Density, volume per atom and minimum optical phonon frequency of crystals that contain oxygen

Using CP2K 2026.2, I obtained the density, volume per atom and minimum optical phonon frequency of 8 crystals that contain oxygen at the PBE level. These calculated values are listed in the table. The mean atomic mass follows from the formula and does not depend on the calculations.

| crystal | structure | mean atomic mass (u) | density (g/cm³) | volume per atom (Å³) | min. optical phonon at Γ (cm⁻¹) |
|---|---|---|---|---|---|
| CO2 | P3_221 | 15 | 3.3 | 7.4 | 193 |
| ZrSiO4 | F-43m | 31 | 2.1 | 23.8 | 32 |
| AlGaCu2O4 | P-3m1 | 36 | 5.5 | 10.9 | 42 |
| NbCuO3 | R3c | 41 | 5.9 | 11.5 | 69 |
| ZrO2 | rutile | 41 | 5.2 | 13.2 | 99 |
| BaCaSn2O6 | P4/mmm | 51 | 5.9 | 14.4 | -146 |
| LuTlO2 | R-3m | 103 | 10.2 | 16.7 | 30 |
| Ba2SrPbO | P4/mmm | 117 | 6.0 | 32.4 | 40 |

As a rule, though not without exception, a crystal with a higher minimum optical phonon frequency has a smaller volume per atom here. I find a departure from this tendency in Ba2SrPbO and BaCaSn2O6. The minimum optical phonon frequency is 40 cm⁻¹ for Ba2SrPbO and -146 cm⁻¹ for BaCaSn2O6, so it is higher for Ba2SrPbO, yet the volume per atom of Ba2SrPbO, 32.4 Å³, is larger than the 14.4 Å³ of BaCaSn2O6. Of the crystals in the table, CO2 has the highest minimum optical phonon frequency, 193 cm⁻¹, and BaCaSn2O6 has the lowest, -146 cm⁻¹. Some of the phonon frequencies in the table are negative. These denote imaginary frequencies, and they show that the corresponding structure is not stable in this form.